Here we present maximum atomic spin moment, work function and density of states near the Fermi level for 8 films with (100) faces, all calculated with PBE in CP2K 2026.2. Structural relaxation was done separately, with PBEsol.

\begin{tabular}{lrrrrr}
\hline
crystal & crystal structure & film & max. spin moment of an atom (μB) & work function (eV) & DOS within 0.2 eV of the Fermi level (states/eV per atom) \\
\hline
Fe2PdPt(100) & I4/mmm & 5.7 Å & 3.323 & 4.681 & 0.9 \\
Mn2Sb(100) & P4/nmm & 3.9 Å & 3.707 & 3.943 & 0.9 \\
VNi4Si2Ge(100) & – & 9 Å, V at the surface & 2.214 & 4.239 & 0.6 \\
ZrCoH3(100) & Cmcm & 5.3 Å & 1.027 & 3.462 & 0.4 \\
Cr2AlAs(100) & P2\_1 & 4.7 Å & 0.000 & 4.158 & 0.6 \\
CoRuSi2(100) & P2\_1 & 13.7 Å & 0.644 & 4.509 & 0.5 \\
FeNi3Pd(100) & – & 7 Å, Pd at the surface & 2.656 & 4.695 & 1.0 \\
CaMnSi(100) & P4/nmm & 5.8 Å & 2.791 & 3.186 & 0.6 \\
\hline
\end{tabular}

In this set, the maximum atomic spin moment spans 0.000 μB (Cr2AlAs(100)) to 3.707 μB (Mn2Sb(100)). As a general tendency, the maximum atomic spin moment is larger in crystals whose density of states near the Fermi level is higher. Compare Cr2AlAs(100) and ZrCoH3(100): the density of states near the Fermi level is higher for Cr2AlAs(100) (0.6 states/eV per atom against 0.4 states/eV per atom), while the maximum atomic spin moment of Cr2AlAs(100) is smaller (0.000 μB against 1.027 μB).